## Calculated formation energy, minimum direct gap and volume per atom of crystals that contain oxygen

The following table holds 16 crystals that contain oxygen. For each of them the formation energy, minimum direct gap and volume per atom were calculated with AM05, and the program used was SIESTA.

<table>
<tr><th>crystal</th><th>formation energy (eV/atom)</th><th>minimum direct gap (eV)</th><th>volume per atom (Å³)</th></tr>
<tr><td>Rb3K3Cu2O2 (P-4m2)</td><td>-0.345</td><td>0.176</td><td>31.58</td></tr>
<tr><td>K2PbO2 (Immm)</td><td>-1.049</td><td>0.199</td><td>23.13</td></tr>
<tr><td>K2ZnO2 (Immm)</td><td>-1.207</td><td>0.714</td><td>17.54</td></tr>
<tr><td>TiPbSO2 (P4mm)</td><td>-1.904</td><td>1.497</td><td>16.66</td></tr>
<tr><td>BaPbO3 (Imma)</td><td>-1.743</td><td>0.300</td><td>16.30</td></tr>
<tr><td>CsLi2CuO2 (I4/mmm)</td><td>-1.240</td><td>2.557</td><td>14.45</td></tr>
<tr><td>LaLuO3 (P3m1)</td><td>-3.472</td><td>4.332</td><td>14.43</td></tr>
<tr><td>W2MoO9 (P-3m1)</td><td>-2.051</td><td>0.396</td><td>13.79</td></tr>
<tr><td>BaTiO3 (P4mm)</td><td>-3.277</td><td>2.232</td><td>12.83</td></tr>
<tr><td>LaScNb2O8 (I-4)</td><td>-3.189</td><td>3.448</td><td>12.33</td></tr>
<tr><td>SrTi2PbO6 (P4/mmm)</td><td>-2.823</td><td>2.014</td><td>12.06</td></tr>
<tr><td>LuNbO4 (P2/c)</td><td>-3.264</td><td>3.449</td><td>11.72</td></tr>
<tr><td>ZrO2 (P2_1/c)</td><td>-3.518</td><td>3.553</td><td>11.71</td></tr>
<tr><td>Li2NbBiO6 (R-3)</td><td>-1.815</td><td>1.323</td><td>11.62</td></tr>
<tr><td>ZrGeO4 (Cmmm)</td><td>-2.398</td><td>1.116</td><td>11.32</td></tr>
<tr><td>AlCuO2 (R-3m)</td><td>-2.011</td><td>2.674</td><td>10.01</td></tr>
</table>

On the whole, the minimum direct gap is smaller where the formation energy is higher, although this is a tendency and not a strict rule. One exception: CsLi2CuO2 has a higher formation energy than W2MoO9 (-1.240 eV/atom against -2.051 eV/atom), while its minimum direct gap is larger (2.557 eV against 0.396 eV). The formation energy ranges from -3.518 eV/atom for ZrO2 up to -0.345 eV/atom for Rb3K3Cu2O2. Although W2MoO9 and AlCuO2 are nearly equal in formation energy, at -2.051 eV/atom and -2.011 eV/atom, they differ clearly in minimum direct gap, at 0.396 eV and 2.674 eV.